The following table reports calculated change in volume per atom and distance to the site's neighbours for 10 tellurium-doped crystals that contain phosphorus, obtained with PET-OMat-S in UPET.

```
crystal     crystal structure                                                                defect  change in volume (%)  mean distance to neighbours (Å)
Na4PBr                   R-3m                                            Te-doped, cell of 24 atoms                 -0.62                            3.177
Y2PCl3                 P4/mmm                                            Te-doped, cell of 24 atoms                  3.20                            3.015
Ga2InSb2P                P3m1                                            Te-doped, cell of 24 atoms                  1.35                            2.836
Ga2In2AsP3               Cmm2                                            Te-doped, cell of 32 atoms                  1.86                            2.785
Al3SbAsP                 P3m1  Te-doped, +2.4% biaxial strain in the (0001) plane, cell of 24 atoms                  0.15                            2.722
TaNbP2                     Cm                                            Te-doped, cell of 36 atoms                  1.71                            2.689
GaP               zinc blende                                            Te-doped, cell of 32 atoms                  2.53                            2.682
TaNbMoP3                   R3                                            Te-doped, cell of 24 atoms                  2.77                            2.669
Al2PN                     R3m                                            Te-doped, cell of 28 atoms                  3.15                            2.544
FeP                      Pnma   Te-doped, +4.5% biaxial strain in the (001) plane, cell of 32 atoms                  1.11                            2.478
```

Among the crystals considered, Te-doped Na4PBr has the largest distance to the site's neighbours (3.177 Å), whereas Te-doped FeP has the smallest distance to the site's neighbours (2.478 Å). The change in volume per atom does not follow the distance to the site's neighbours in any clear way across the table.